# Band gaps computed for a set of crystals that contain potassium

Calculations with r2SCAN+D3(BJ) in GPAW gave the band gaps of the 14 crystals that contain potassium listed here. The geometries had been relaxed with a different method, PBE, prior to these calculations. The mean atomic mass required no calculation. It was determined from the formula of each crystal.

```
crystal       structure  mean atomic mass (u)  band gap (eV)
K2SiF6            Fm-3m                    24          8.153
CsKSnH6O6            R3                    26          4.043
KNaH2S2              Pm                    21          3.464
KNaTe2H2             Pm                    53          2.749
RbKBi2O4             C2                    76          2.348
KNaO       half-Heusler                    26          2.121
KAuS5              Ibam                    57          1.992
K4SeS4            P-43m                    40          1.490
K2CuAs             Cmcm                    54          1.390
KAuTe5             Ibam                   125          0.625
KSbSO2             P4mm                    45          0.000
K2InAuBr6         Fm-3m                    87          0.000
KNa2Te3           P-62m                    78          0.000
KIn4             I4/mmm                   100          0.000
```

Band gap and mean atomic mass tended to move in opposite directions: where the band gap was larger, the mean atomic mass was mostly lower. One exception was RbKBi2O4: its band gap was larger than that of KSbSO2 (2.348 eV against 0.000 eV), yet its mean atomic mass was higher (76 u against 45 u). Another exception was found for KAuTe5 and KNa2Te3. The band gap of KAuTe5, 0.625 eV, was larger than that of KNa2Te3, 0.000 eV, but the mean atomic mass of KAuTe5, 125 u, was higher than that of KNa2Te3, 78 u.